## Calculated volume per atom and net spin moment per atom for a set of crystals that contain platinum

Below are PBE values of volume per atom and net spin moment per atom for 14 crystals that contain platinum, obtained with VASP 6.6.1.

\begin{tabular}{lrrr}
\hline
crystal & structure & volume per atom (Å³) & net moment per atom (μB) \\
\hline
CaVPt & Pbcm & 20.8 & 0.00 \\
Al2CoPt3 & Pmma & 14.1 & 0.00 \\
Fe3Ni5Pt2 & C2/m & 12.3 & 1.20 \\
Fe7Pt & Cmmm & 12.3 & 2.17 \\
Mn3Pt3Ir2 & Ibam & 14.3 & 0.47 \\
BaGa2CoPt & P2\_1/c & 21.8 & 0.00 \\
Mg4CoPt4Sn6 & R3m & 21.2 & 0.00 \\
Zn4Cr4Ni3Pt & Amm2 & 13.9 & 0.00 \\
NiPt & WC type & 13.6 & 0.53 \\
MnFeNi9Pt & P3m1 & 11.6 & 1.00 \\
Al2Co2Pt & I4/mmm & 12.8 & 0.49 \\
Ni2Pt & I4/mmm & 12.6 & 0.55 \\
Sr2VPtO6 & P4/mmm & 12.5 & 0.02 \\
VCoPt2Si4 & Pm & 14.2 & 0.17 \\
\hline
\end{tabular}

Crystals with a larger net spin moment per atom mostly have a smaller volume per atom. An exception is Mn3Pt3Ir2: its net spin moment per atom is larger than that of Zn4Cr4Ni3Pt (0.47 μB against 0.00 μB), yet its volume per atom is larger (14.3 Å³ against 13.9 Å³). Crystals that contain iron (3 in total) average 1.46 μB in net spin moment per atom, the others 0.20 μB.